Listed below are 8 films with (100) faces that contain selenium with their minimum direct gap, electron affinity and ionisation energy. All values were computed with LAK using VASP 6.6.1. All calculations use structures previously relaxed with PBEsol.

| crystal | crystal structure | film | minimum direct gap (eV) | electron affinity (eV) | ionisation energy (eV) |
|---|---|---|---|---|---|
| LaCuSeO(100) | P4/nmm | 8.0 Å | 1.77 | 2.002 | 3.673 |
| BaSeS3(100) | P2_1/m | 16.3 Å | 1.68 | 3.417 | 5.062 |
| Cd2Hg3Te4Se(100) | Imm2 | 4.6 Å | 1.70 | 3.570 | 5.274 |
| Zn5TeSeS3(100) | Imm2 | 7.9 Å | 2.10 | 3.209 | 5.311 |
| Be4CdSe5(100) | I-4m2 | 7.4 Å | 2.51 | 3.129 | 5.395 |
| HgGeSe2(100) | Pmn2_1 | 9.8 Å | 0.77 | 5.031 | 5.478 |
| Hf2SeO3(100) | – | 10 Å, Se at the surface | 1.30 | 4.652 | 5.952 |
| ZrHfSe4(100) | I-4m2 | 10.5 Å | 1.27 | 5.114 | 6.030 |

A larger minimum direct gap mostly goes with a smaller electron affinity in these crystals. The trend does not hold for Cd2Hg3Te4Se(100) relative to BaSeS3(100): minimum direct gap 1.70 eV against 1.68 eV, electron affinity 3.570 eV against 3.417 eV. The crystal with the larger minimum direct gap thus has the larger electron affinity.